**Computed volume per atom, minimum direct gap and density across crystals of three elements**

Here we look at 8 crystals of three elements. Their volume per atom, minimum direct gap and density were calculated in SIESTA 5.4.2 with LDA, and the table below shows the results. The mean atomic mass in the table is not a result of the calculations, since it follows directly from the chemical formula.

| crystal | volume per atom (Å³) | minimum direct gap (eV) | density (g/cm³) | mean atomic mass (u) |
|---|---|---|---|---|
| AlCuBr4 (C2/m) | 23.2 | 1.38 | 4.885 | 68 |
| K2PdC2 (P-3m1) | 22.3 | 1.47 | 3.103 | 42 |
| RbLiS (P4/nmm) | 21.9 | 3.06 | 3.148 | 41 |
| TaO2F (P4_2/mmc) | 14.5 | 2.43 | 6.628 | 58 |
| NaCuO (I4/mmm) | 14.2 | 1.51 | 4.010 | 34 |
| ZrHfO4 (P-4m2) | 10.7 | 4.24 | 8.639 | 56 |
| ZrHfO4 (R-3m) | 10.5 | 3.61 | 8.825 | 56 |
| Al3GaO6 (R-3) | 9.1 | 5.02 | 4.496 | 25 |

As a rule, though not without exceptions, the crystals whose volume per atom is larger are those whose minimum direct gap is smaller. You can see an exception in RbLiS and NaCuO: RbLiS has the larger volume per atom of the two, 21.9 Å³ compared with 14.2 Å³, and still its minimum direct gap (3.06 eV) is larger than that of NaCuO (1.51 eV).

A mean minimum direct gap of 3.36 eV is found for the 5 crystals that contain oxygen, against 1.97 eV for all the others. With volumes per atom of 22.3 Å³ and 21.9 Å³, K2PdC2 and RbLiS are practically alike in this respect, but their minimum direct gaps of 1.47 eV and 3.06 eV are clearly apart. The minimum direct gap ranges from 1.38 eV for AlCuBr4 up to 5.02 eV for Al3GaO6.